**Computed minimum direct gaps for crystals that contain tungsten**

Calculated with LDA in Quantum ESPRESSO 7.5, the minimum direct gaps of 8 crystals that contain tungsten are summarized in the following table. The crystal structures used here had previously been relaxed with rVV10. From the formula alone, the mean atomic mass is fixed, so it is not a computed result.

| crystal | mean atomic mass (u) | minimum direct gap (eV) |
|---|---|---|
| ZnWO4 (C2/c) | 52.20 | 3.22 |
| ZnWO4 (P2/c) | 52.20 | 2.72 |
| ZnWO4 (I4_1/a) | 52.20 | 2.04 |
| WS2 (R3m) | 82.65 | 1.73 |
| WMo3Se8 (P-6m2) | 91.95 | 1.20 |
| WTeSe (P-3m1) | 130.14 | 1.17 |
| WMoSeS3 (P3m1) | 75.82 | 0.97 |
| WMo3Te8 (P-6m2) | 124.37 | 0.85 |

The minimum direct gap ranges from 0.85 eV for WMo3Te8 to 3.22 eV for ZnWO4 (C2/c). A higher mean atomic mass mostly goes together with a smaller minimum direct gap. One departure from this trend involves WMo3Se8 and WMoSeS3: although the mean atomic mass of WMo3Se8 is higher (91.95 u versus 75.82 u), its minimum direct gap, 1.20 eV, is larger than that of WMoSeS3, 0.97 eV.